Data for crystals that contain germanium: net spin moment per atom and formation energy

The table lists the net spin moment per atom and formation energy of 16 crystals that contain germanium, calculated with PBE in VASP. The mean atomic mass is fixed by the formula and does not depend on the calculations.

```
crystal,structure,net moment per atom (μB),mean atomic mass (u),formation energy (eV/atom)
Mg12NiSi4Ge,P-62m,0.00,29.7,-0.102
GeFe2O4,spinel,1.14,35.5,-1.266
VCuGe2O6,R3,0.20,35.6,-1.489
ZnFe4Co8Ge3,R-3m,1.35,61.1,-0.163
YFe8CoGe2,I4_1/amd,1.50,61.7,-0.116
LaCo4Ni6Ge2,P4/nmm,0.53,67.1,-0.203
Zr6Ga6Ni16Ge,Fm-3m,0.00,68.2,-0.552
Zr6Mn7Ga8Ge8,I4/mmm,0.02,71.4,-0.334
Nb2Co3Ge,P6_3/mmc,0.00,72.5,-0.311
CrRhGe,Ima2,0.00,75.8,-0.241
Nb8V2Ge7,P-31m,0.00,79.6,-0.437
FeRh4Ge3,Pbam,0.30,85.7,-0.351
La4InCo2Ge4,C2/m,0.15,98.1,-0.672
LuFeGeSn3,Cmmm,0.00,109.9,-0.153
Lu2NiPdGe2,Pmmn,0.00,110.1,-0.883
Ta4CrSiGe2,I4/mcm,0.00,118.6,-0.394
```

The formation energy ranges from −1.489 eV/atom for VCuGe2O6 to −0.102 eV/atom for Mg12NiSi4Ge. Sorting by mean atomic mass does not bring the values of formation energy into any recognizable order. The mean atomic mass of LuFeGeSn3, 109.9 u, is close to that of Lu2NiPdGe2, 110.1 u. Their formation energy differs markedly, −0.153 eV/atom against −0.883 eV/atom.